Computed values of defect formation energy, density of states near the Fermi level and outward shift of the neighbours, point defects in crystals that contain titanium

Here you find 8 point defects in crystals that contain titanium, each with its defect formation energy, density of states near the Fermi level and outward shift of the neighbours. These numbers come from PBEsol calculations run in GPAW 26.7.0.

\begin{tabular}{lrrrrr}
\hline
crystal & crystal structure & defect & defect formation energy (eV) & DOS within 0.4 eV of the Fermi level (states/eV per atom) & mean outward shift of neighbours (Å) \\
\hline
Zr3TiC4 & Pm-3m & Ti-on-Zr antisite, cell of 32 atoms & 0.3 & 0.17 & -0.05 \\
TiBe12 & I4/mmm & Be vacancy (12-fold site), cell of 25 atoms & 1.5 & 0.22 & 0.01 \\
TiCrC2 & R-3m & Cr vacancy, cell of 27 atoms & 5.0 & 0.49 & 0.02 \\
Ti6Ga16Ni7 & Fm-3m & Ni vacancy (site 1 of 2), cell of 28 atoms & 0.9 & 0.50 & -0.13 \\
Ti2C & Fd-3m & Ti vacancy, cell of 23 atoms & 5.2 & 0.71 & 0.06 \\
Ti2GaAs3 & P-6m2 & Ti-on-Ga antisite, cell of 24 atoms & -1.8 & 0.71 & -0.07 \\
Ti3Co3SiGe2 & P-6 & Si-on-Ge antisite (next to 6 Co and 3 Ti), cell of 27 atoms & -0.7 & 0.74 & -0.04 \\
TiCo2 & cubic Laves & Ti-on-Co antisite, cell of 24 atoms & 1.3 & 1.34 & 0.02 \\
\hline
\end{tabular}

The largest outward shift of the neighbours in the table belongs to the Ti vacancy in Ti2C, with 0.06 Å, and the smallest to the Ni vacancy in Ti6Ga16Ni7, with −0.13 Å. On the whole, a higher defect formation energy tends to come with a larger outward shift of the neighbours. The Ni vacancy in Ti6Ga16Ni7 and the Si-on-Ge antisite in Ti3Co3SiGe2 go against this tendency. With a defect formation energy of 0.9 eV, the Ni vacancy in Ti6Ga16Ni7 is above the Si-on-Ge antisite in Ti3Co3SiGe2 (−0.7 eV), while the outward shift of the neighbours of the Ni vacancy in Ti6Ga16Ni7, −0.13 Å, is smaller than that of the Si-on-Ge antisite in Ti3Co3SiGe2, −0.04 Å. The defects are neutral, and their energies are given for atoms exchanged with the pure elements.